The table lists the formation energy, volume per atom and bulk modulus of 13 crystals that contain arsenic, calculated with MACE-MPA-0 in MACE 0.3.16.

| crystal | structure | formation energy (eV/atom) | volume per atom (Å³) | bulk modulus (GPa) |
|---|---|---|---|---|
| Ga2B2SbAsN2 | Pm | -0.044 | 14.280 | 84 |
| VZnAs | C2 | -0.055 | 14.638 | 117 |
| Ti2InFe4As | R-3m | -0.195 | 13.082 | 155 |
| Ga3In3As5P | Cm | -0.270 | 26.258 | 56 |
| Al2SbAs | P3m1 | -0.293 | 26.375 | 61 |
| Al3SbAs2 | Imm2 | -0.359 | 25.203 | 68 |
| Al2Ga4SbAs4P | C2 | -0.365 | 23.952 | 67 |
| AlGa5As6 | C222 | -0.375 | 23.595 | 68 |
| Al4As3P | Pc | -0.520 | 22.663 | 88 |
| Ba2CoAgAs2 | Pmm2 | -0.611 | 26.834 | 43 |
| LiGaAsI | R3m | -0.673 | 27.626 | 31 |
| Sc2ZrAs2SeS | Pmmm | -1.267 | 22.038 | 78 |
| La4As3N | Pm-3m | -1.284 | 27.276 | 68 |

The bulk modulus of Ti2InFe4As, 155 GPa, is the highest value in the table, and that of LiGaAsI, 31 GPa, is the lowest. As a tendency, the bulk modulus decreases as the volume per atom increases, so crystals with a larger volume per atom mostly show a lower bulk modulus. An exception is La4As3N, whose volume per atom of 27.276 Å³ is larger than that of Ga3In3As5P (26.258 Å³), while its bulk modulus, 68 GPa, is higher than that of Ga3In3As5P, 56 GPa.